## Films with (110) faces that contain selenium: calculated density of states near the Fermi level, surface energy, work function and mean nearest-neighbour distance

For 7 films with (110) faces that contain selenium, the density of states near the Fermi level, surface energy, work function and mean nearest-neighbour distance given in the table were obtained from PBEsol calculations performed with VASP 6.6.1.

```
crystal         crystal structure    film  DOS within 0.2 eV of the Fermi level (states/eV per atom)  surface energy (J/m²)  work function (eV)  mean nearest-neighbour distance (Å)
NiCuSe2S2(110)               P2/m  11.6 Å                                                        0.6                   0.30                 5.0                               2.2667
CoNiSe4(110)                 P2/m   5.8 Å                                                        0.8                   0.45                 4.9                               2.3330
AgSe(110)             zinc blende  12.4 Å                                                        0.9                   0.33                 5.9                               2.5104
Ta4SeS(110)                  P4mm   7.1 Å                                                        0.8                   1.65                 4.2                               2.5691
LuSe(110)               rock salt   7.8 Å                                                        0.5                   0.95                 3.3                               2.7389
TeSe(110)                  P4/mmm  11.6 Å                                                        0.5                   0.20                 4.8                               2.8652
LaSe(110)               rock salt  12.8 Å                                                        0.5                   0.98                 2.4                               2.9590
```

Among the crystals in the table, AgSe(110) has the largest work function (5.9 eV), whereas LaSe(110) has the smallest (2.4 eV). Across the table, the work function generally runs opposite to the mean nearest-neighbour distance: where the mean nearest-neighbour distance is larger, the work function is usually smaller. For AgSe(110) and NiCuSe2S2(110) the tendency does not hold. With 2.5104 Å, the mean nearest-neighbour distance of AgSe(110) is larger than the 2.2667 Å of NiCuSe2S2(110), yet its work function, 5.9 eV, is larger than 5.0 eV.